Calculations with r2SCAN in the unnamed plane-wave code gave the basal-plane Drude plasma energy, lattice parameter a and c-axis product of resistivity and mean free path of the 6 crystals of space group I4/m shown below.

| crystal | basal-plane Drude plasma energy (eV) | a (Å) | c-axis product of resistivity and mean free path (×10⁻¹⁶ Ω m²) |
|---|---|---|---|
| Cu4Mo | 2.863 | 5.6527 | 11.39 |
| Ni4Mo | 2.946 | 5.6712 | 8.83 |
| Al4Co | 4.184 | 6.0549 | 9.84 |
| Al4Cu | 9.566 | 6.1746 | 5.90 |
| Pt4Mo | 4.057 | 6.2369 | 12.43 |
| Al4Ag | 9.142 | 6.3754 | 6.41 |

Where the basal-plane Drude plasma energy is higher, the lattice parameter a is mostly larger too. An exception is Al4Co. With a higher basal-plane Drude plasma energy than Pt4Mo (4.184 eV and 4.057 eV), it has the smaller lattice parameter a (6.0549 Å and 6.2369 Å).